Computed distance to the site's neighbours, change in volume per atom and substitution energy of selected point defects in crystals that contain cadmium

The table lists the distance to the site's neighbours, change in volume per atom and substitution energy of 12 point defects in crystals that contain cadmium, calculated with PBEsol in VASP.

| crystal | crystal structure | defect | mean distance to neighbours (Å) | change in volume (%) | substitution energy (eV) |
|---|---|---|---|---|---|
| CdO | rock salt | Mg-doped, cell of 32 atoms | 2.2126 | −1.51 | −3.018 |
| MgCdSn2O6 | R3 | Tl-doped, cell of 40 atoms | 2.3935 | 1.21 | 1.698 |
| CdHgS2 | R3m | Cu-doped, cell of 28 atoms | 2.2752 | −2.99 | 0.400 |
| TaCd2SbAs4 | Pmm2 | Si-doped, cell of 32 atoms | 2.5830 | −0.83 | 0.522 |
| MgZnCdS3 | P3m1 | Te-doped, cell of 24 atoms | 2.7700 | 3.70 | 1.261 |
| Cd4TeSe3 | Cm | S-doped, cell of 32 atoms | 2.5658 | −0.77 | −0.039 |
| ScCd3 | P6_3/mmc | Lu-doped, cell of 24 atoms | 3.1146 | 1.01 | 0.097 |
| Cd2SeS | P3m1 | Bi-doped, cell of 36 atoms | 2.8005 | 1.43 | 2.639 |
| CdSnP2 | R3m | Ag-doped, cell of 28 atoms | 2.4142 | −1.19 | 0.658 |
| Na2CdSiO4 | C222_1 | Ga-doped, cell of 32 atoms | 1.8460 | 1.43 | 5.825 |
| Cd3HgTe4 | P-43m | Se-doped, cell of 32 atoms | 2.6751 | −1.09 | −0.235 |
| ZnCd5Se6 | R3 | Al-doped, cell of 24 atoms | 2.4483 | −0.17 | 0.454 |

Among the listed crystals, the substitution energy is highest for Ga-doped Na2CdSiO4 (5.825 eV) and lowest for Mg-doped CdO (−3.018 eV). The change in volume per atom tends to increase with the substitution energy: crystals whose substitution energy is higher mostly have a larger change in volume per atom. One deviation concerns Ag-doped CdSnP2 and Lu-doped ScCd3: with 0.658 eV against 0.097 eV, Ag-doped CdSnP2 has the higher substitution energy, yet its change in volume per atom, −1.19 %, is smaller than the 1.01 % of Lu-doped ScCd3.